**A table of mean nearest-neighbour distance and density of states near the Fermi level for crystals of space group Cmmm**

We calculated the mean nearest-neighbour distance and density of states near the Fermi level of 13 crystals of space group Cmmm with RPBE. The calculations used SIESTA. The table gives the results. The mean atomic mass follows directly from the composition. It is not computed.

| crystal | mean nearest-neighbour distance (Å) | mean atomic mass (u) | DOS within 0.2 eV of the Fermi level (states/eV per atom) |
|---|---|---|---|
| VMnO4 | 1.9240 | 28.31 | 0.33 |
| TiVO4 | 1.9465 | 27.13 | 0.52 |
| PtOsO4 | 1.9717 | 74.88 | 0.49 |
| TaCrO4 | 2.0016 | 49.49 | 0.06 |
| TiNbO4 | 2.0177 | 34.13 | 0.61 |
| ZrHfCo4Si4 | 2.3890 | 61.78 | 0.56 |
| Co3Cu | 2.5251 | 60.09 | 1.20 |
| Co3Ru | 2.5572 | 69.47 | 1.41 |
| Co3Rh | 2.5813 | 69.93 | 1.29 |
| Al2Mo | 2.6355 | 49.97 | 0.75 |
| Al2W | 2.6699 | 79.27 | 0.65 |
| WMo | 2.7611 | 139.90 | 0.54 |
| ZrTa | 2.9679 | 136.09 | 1.75 |

For density of states near the Fermi level, ZrTa stands at the top with 1.75 states/eV per atom. TaCrO4 stands at the bottom with 0.06 states/eV per atom. In most cases, a higher density of states near the Fermi level goes with a larger mean nearest-neighbour distance. Compare Co3Cu with WMo. The density of states near the Fermi level of Co3Cu is higher, at 1.20 states/eV per atom against 0.54 states/eV per atom. But its mean nearest-neighbour distance is smaller, at 2.5251 Å against 2.7611 Å.